# A table of ionisation energy, surface energy and mean nearest-neighbour distance for films that contain arsenic

For this exercise we took 10 films that contain arsenic and calculated their ionisation energy, surface energy and mean nearest-neighbour distance with LDA, using Quantum ESPRESSO. The results are in the table.

| crystal | crystal structure | film | ionisation energy (eV) | surface energy (J/m²) | mean nearest-neighbour distance (Å) |
|---|---|---|---|---|---|
| GaInAsN(11-20) | P3m1 | 3.5 Å | 5.3 | 0.1 | 2.052 |
| AlInSbAs(11-20) | P3m1 | 8.5 Å | 5.1 | 0.5 | 2.535 |
| GaIn2As3(100) | I-4m2 | 4.2 Å | 5.2 | 0.6 | 2.482 |
| Al4InSbAs4(010) | Imm2 | 4.1 Å | 5.3 | 0.7 | 2.430 |
| ZnSiAsP(11-20) | R3m | 3.8 Å | 5.9 | 0.7 | 2.210 |
| Al3In2As3P2(11-20) | R3m | 6.1 Å | 5.5 | 0.9 | 2.424 |
| GaAl3As4(11-20) | R3m | 10.0 Å | 5.4 | 0.9 | 2.421 |
| Ga3AsP2(100) | I-4m2 | 5.8 Å | 5.4 | 1.0 | 2.343 |
| LiAsO3(11-20) | R-3 | 4.8 Å | 7.8 | 1.0 | 1.759 |
| TaAs(100) | I4_1md | 3.4 Å | 5.2 | 2.0 | 2.496 |

As a rule, a larger mean nearest-neighbour distance went along with a lower ionisation energy in this table. The rule was a tendency, and it had exceptions. The trend did not hold for every pair. Al3In2As3P2(11-20) had the larger mean nearest-neighbour distance (2.424 Å against 2.052 Å), yet its ionisation energy (5.5 eV) was higher than that of GaInAsN(11-20) (5.3 eV). The highest ionisation energy in the table belonged to LiAsO3(11-20), with 7.8 eV, and the lowest to AlInSbAs(11-20), with 5.1 eV.